## Results for crystals of space group Cm that contain selenium: Poisson's ratio, density and volume per atom

Using the unnamed code with rVV10, we computed Poisson's ratio, density and volume per atom for 16 crystals of space group Cm that contain selenium. The values follow.

```
crystal      Poisson's ratio  density (g/cm³)  volume per atom (Å³)
W4Te5Se3              0.2229              9.0                  24.7
Ge7SnSe8              0.2806              5.1                  25.5
Ga4SeS3               0.2546              4.1                  23.2
W4TeSe7               0.2279              8.9                  22.1
Ga4TeSe2S             0.2611              4.7                  26.3
W3Te5Se               0.2411              9.0                  25.9
Ga4Se3S               0.2581              4.6                  24.8
Sb4TeSe5              0.2547              5.7                  29.3
Ga2SeS                0.2596              4.3                  24.0
Bi2TeSe2              0.2987              7.2                  32.5
Ga4Te2SeS             0.2762              4.8                  27.9
W2Te3Se               0.2172              9.0                  25.4
Bi2Te2Se              0.2937              7.2                  34.6
TiSn2TeSeS4           0.2742              4.5                  25.2
GeSnPb6Se8            0.2857              6.8                  31.5
ZrHf2Se4S2            0.2364              6.1                  24.9
```

Broadly, a crystal with a larger volume per atom also has a higher Poisson's ratio. One case against the tendency is W2Te3Se versus Ga4SeS3: volume per atom 25.4 Å³ against 23.2 Å³, but Poisson's ratio 0.2172 against 0.2546, so the Poisson's ratio of W2Te3Se is lower. With 0.2987, Bi2TeSe2 tops the table in Poisson's ratio. At the bottom is W2Te3Se, with 0.2172.